## Table of minimum direct gap and electron affinity for films that contain sulfur

The table below lists the minimum direct gap and electron affinity of 14 films that contain sulfur. All values were calculated with r2SCAN in VASP 6.6.1.

| crystal | crystal structure | film | minimum direct gap (eV) | electron affinity (eV) |
|---|---|---|---|---|
| LaSO(110) | Cmce | 8.0 Å | 2.4 | 1.63 |
| MgS2(11-20) | R-3m | 9.8 Å | 1.6 | 3.73 |
| Zn2TeS(11-20) | R3m | 6.1 Å | 2.4 | 3.55 |
| RbKS3(100) | Cmc2_1 | 14.7 Å | 1.7 | 3.11 |
| Cd2SeS(110) | – | 9 Å, S at the surface | 1.8 | 4.35 |
| CaSO4(100) | Cmcm | 10.5 Å | 6.5 | 1.35 |
| InAgS2(100) | Pna2_1 | 10.5 Å | 1.2 | 4.69 |
| CdS(11-20) | wurtzite | 4.1 Å | 2.8 | 3.65 |
| HgPbS2(11-20) | R3m | 6.1 Å | 1.8 | 3.90 |
| GaCuS2(110) | I-42d | 3.8 Å | 2.7 | 3.31 |
| HgGeS(11-20) | P3m1 | 5.3 Å | 1.4 | 4.23 |
| ZnS(11-20) | R3m | 7.6 Å | 3.2 | 3.26 |
| Pb5SeS4(100) | C2/m | 18.5 Å | 0.9 | 3.79 |
| InCd2CuS4(100) | I-42m | 5.6 Å | 1.6 | 3.77 |

When the crystals were compared, those with a larger minimum direct gap mostly had a smaller electron affinity. The trend was broken by CdS(11-20) and RbKS3(100): although the minimum direct gap of CdS(11-20) (2.8 eV) was larger than that of RbKS3(100) (1.7 eV), its electron affinity (3.65 eV) was larger than that of RbKS3(100) (3.11 eV). The largest minimum direct gap in the table was found for CaSO4(100), at 6.5 eV, while the smallest minimum direct gap was that of Pb5SeS4(100), at 0.9 eV.